Listed below are 7 films with (100) faces with their electron affinity, surface energy and mean nearest-neighbour distance. All values were calculated with PBEsol, using Quantum ESPRESSO 7.5.

```json
[
  {"crystal": "Cs2IF(100)", "crystal structure": "P4/mbm", "film": "4.4 Å", "electron affinity (eV)": 1.00, "surface energy (J/m²)": 0.1, "mean nearest-neighbour distance (Å)": 3.000},
  {"crystal": "Cs2S3(100)", "crystal structure": "Cmc2_1", "film": "15.1 Å", "electron affinity (eV)": 2.87, "surface energy (J/m²)": 0.2, "mean nearest-neighbour distance (Å)": 2.598},
  {"crystal": "ZnSn2O3(100)", "crystal structure": "C2/m", "film": "4.4 Å", "electron affinity (eV)": 3.89, "surface energy (J/m²)": 0.6, "mean nearest-neighbour distance (Å)": 2.015},
  {"crystal": "ZrO2(100)", "crystal structure": "C2/m", "film": "6.3 Å", "electron affinity (eV)": 3.16, "surface energy (J/m²)": 0.7, "mean nearest-neighbour distance (Å)": 1.996},
  {"crystal": "ZnCdO2(100)", "crystal structure": "Pmn2_1", "film": "6.8 Å", "electron affinity (eV)": 4.99, "surface energy (J/m²)": 0.8, "mean nearest-neighbour distance (Å)": 1.963},
  {"crystal": "Mg2Ge3O8(100)", "crystal structure": "C2/m", "film": "14.6 Å", "electron affinity (eV)": 2.28, "surface energy (J/m²)": 0.9, "mean nearest-neighbour distance (Å)": 1.893},
  {"crystal": "SiO2(100)", "crystal structure": "rutile", "film": "12.6 Å", "electron affinity (eV)": 3.86, "surface energy (J/m²)": 1.3, "mean nearest-neighbour distance (Å)": 1.745}
]
```

The surface energy ranges from 0.1 J/m² for Cs2IF(100) to 1.3 J/m² for SiO2(100). Every crystal ranked high in mean nearest-neighbour distance ranks correspondingly low in surface energy, and the two orders are exact mirror images.